The table lists the elastic constant C12, elastic constant C33 and elastic constant C11 of 12 crystals that contain gold, calculated with MACE-MPA-0 in MACE.

| crystal | structure | C12 (GPa) | C33 (GPa) | C11 (GPa) |
|---|---|---|---|---|
| NaAu3O2 | P-3m1 | 19.2 | 17.56 | 19.81 |
| In2Au2Sn | P-3m1 | 42.6 | 48.55 | 60.35 |
| Zn3GaAu3Sb | R3m | 102.9 | 77.81 | 62.64 |
| ZnAu2Sn2Pb | R3m | 48.3 | 51.43 | 70.31 |
| InAuTe2 | R3m | 49.1 | 32.50 | 72.62 |
| AgAu2Sn3 | P-6m2 | 64.5 | 101.53 | 77.08 |
| TlAuP2 | R3m | 51.6 | 73.85 | 81.99 |
| In2AgAu2 | P-3m1 | 61.7 | 100.51 | 83.35 |
| InCu3Au3Sn5 | P3m1 | 65.4 | 110.57 | 87.62 |
| CrAuS2 | P-3m1 | 68.8 | 114.66 | 104.71 |
| CdAu2Pt2Ge | P-6m2 | 140.7 | 192.69 | 160.00 |
| FeNi4Au2 | R-3m | 145.9 | 250.85 | 265.48 |

- At 145.9 GPa, the elastic constant C12 of FeNi4Au2 is the highest in the table. At 19.2 GPa, that of NaAu3O2 is the lowest.
- Elastic constant C33 and elastic constant C12 mostly change together, with higher elastic constants C33 going along with higher elastic constants C12.
- Compare AgAu2Sn3 and Zn3GaAu3Sb. With 101.53 GPa, the elastic constant C33 of AgAu2Sn3 is higher than the 77.81 GPa of Zn3GaAu3Sb, yet its elastic constant C12, 64.5 GPa, is lower than 102.9 GPa.

Whether every crystal listed here can actually be made is not settled by these calculations. Some of them are known only on paper.